# Crystals of space group I-4m2 and their computed elastic constant C13, transverse speed of sound, longitudinal speed of sound and maximum zone-centre phonon frequency without LO shift

The elastic constant C13, transverse speed of sound, longitudinal speed of sound and maximum zone-centre phonon frequency without LO shift shown in the table for 10 crystals of space group I-4m2 are not measured but computed, using MACE-MPA-0 as implemented in MACE 0.3.16.

```
crystal      C13 (GPa)  transverse speed of sound (km/s)  longitudinal speed of sound (km/s)  max. phonon at Γ, no LO shift (cm⁻¹)
In5SbAs4         41.68                              1.90                                3.73                                   207
SrTiNiAs2        45.60                              2.27                                4.37                                   252
In5As2P3         52.00                              2.28                                4.45                                   313
Al3Ga4BiAs6      52.04                              2.36                                4.50                                   335
MgZn4S5          57.35                              2.78                                5.42                                   372
Al5As4P          71.71                              3.30                                6.34                                   404
BaFeCoAs2        76.17                              2.24                                4.43                                   266
GdV2BiO8         77.98                              2.49                                5.25                                   858
CaZn2O3          86.74                              2.45                                5.51                                   469
ZrNbSi2O8       139.09                              4.34                                8.25                                   960
```

The two ends of the table in elastic constant C13 are ZrNbSi2O8, with 139.09 GPa, and In5SbAs4, with 41.68 GPa, the former having the highest elastic constant C13 and the latter the lowest elastic constant C13. Crystals with a higher elastic constant C13 tend to have a higher maximum zone-centre phonon frequency without LO shift as well, although this is a tendency rather than a strict rule. A counterexample is provided by BaFeCoAs2, whose elastic constant C13 of 76.17 GPa is higher than the 52.04 GPa of Al3Ga4BiAs6, while its maximum zone-centre phonon frequency without LO shift (266 cm⁻¹) is nevertheless lower than the 335 cm⁻¹ of Al3Ga4BiAs6. If we separate out the 3 crystals that contain oxygen, their mean elastic constant C13 is 101.27 GPa, while the others average 56.65 GPa.

Calculations of this kind do not show whether all of these crystals can actually be made, and some of them exist only on paper.